Table of maximum atomic spin moment, outward shift of the neighbours, maximum shift of a host atom and defect formation energy for point defects in crystals that contain germanium

This table lists the maximum atomic spin moment, outward shift of the neighbours, maximum shift of a host atom and defect formation energy of 7 point defects in crystals that contain germanium, which I calculated with PBEsol in VASP.

```
crystal    crystal structure                                            defect  max. spin moment of an atom (μB)  mean outward shift of neighbours (Å)  max. shift of a host atom (Å)  defect formation energy (eV)
Si5GeN8                   Pm  Si-on-N antisite (site 8 of 8), cell of 28 atoms                             0.230                                 0.268                          0.522                          8.44
Zn2GeSnO6                 R3                      Ge vacancy, cell of 39 atoms                             0.304                                 0.174                          0.385                         10.69
ZrHfGe2O8               P422                      Ge vacancy, cell of 23 atoms                             0.556                                 0.108                          0.163                         11.35
GeSn3O8                 Cmmm        Sn vacancy (site 2 of 2), cell of 23 atoms                             0.469                                 0.099                          0.158                         11.71
Li4GeO4                 Cmcm                      Ge vacancy, cell of 35 atoms                             0.748                                 0.065                          0.166                         12.55
Co4SiGe               Pmc2_1               Co-on-Si antisite, cell of 24 atoms                             1.724                                 0.004                          0.062                          2.18
GeTe                     R3m               Ge-on-Te antisite, cell of 32 atoms                             0.004                                -0.275                          0.279                          1.65
```

I see a tendency for crystals with a larger maximum atomic spin moment to have a smaller maximum shift of a host atom, with some exceptions. The Ge vacancy in Li4GeO4 has a larger maximum atomic spin moment than the Sn vacancy in GeSn3O8 (0.748 μB against 0.469 μB), yet its maximum shift of a host atom is larger (0.166 Å against 0.158 Å). In this table the Si-on-N antisite in Si5GeN8 reaches the largest maximum shift of a host atom, 0.522 Å, while the Co-on-Si antisite in Co4SiGe has the smallest maximum shift of a host atom, 0.062 Å.